## Crystals that contain magnesium: density and band gap

Table lists 10 crystals that contain magnesium with density and band gap, calculated with PBEsol in VASP.

\begin{tabular}{lrrr}
\hline
crystal & structure & density (g/cm³) & band gap (eV) \\
\hline
Sr4LiMg & I422 & 2.480 & 0.0 \\
KMg2Ga & F-43m & 2.580 & 0.0 \\
LiMgAgTe2 & C2/m & 4.721 & 0.0 \\
CaMgCr4O8 & F-43m & 4.334 & 0.8 \\
MgZn4CdO6 & R3 & 5.471 & 0.8 \\
MgGeO2 & Cmc2\_1 & 4.524 & 1.8 \\
MgGaInO4 & R3m & 5.542 & 2.1 \\
MgCd2F6 & P-3m1 & 5.537 & 3.2 \\
Mg2OsH6 & Fm-3m & 5.625 & 3.2 \\
MgWO4 & Cmcm & 5.683 & 4.6 \\
\hline
\end{tabular}

Range of density: from 2.480 g/cm³ for Sr4LiMg to 5.683 g/cm³ for MgWO4. Crystals with a higher density mostly have a larger band gap as well. LiMgAgTe2 and CaMgCr4O8 go against the trend. Density: 4.721 g/cm³ and 4.334 g/cm³. Band gap: 0.0 eV and 0.8 eV, so the band gap of LiMgAgTe2 is smaller. Pair MgZn4CdO6/MgCd2F6. Density: 5.471 g/cm³/5.537 g/cm³, nearly equal. Band gap: 0.8 eV/3.2 eV, clearly apart.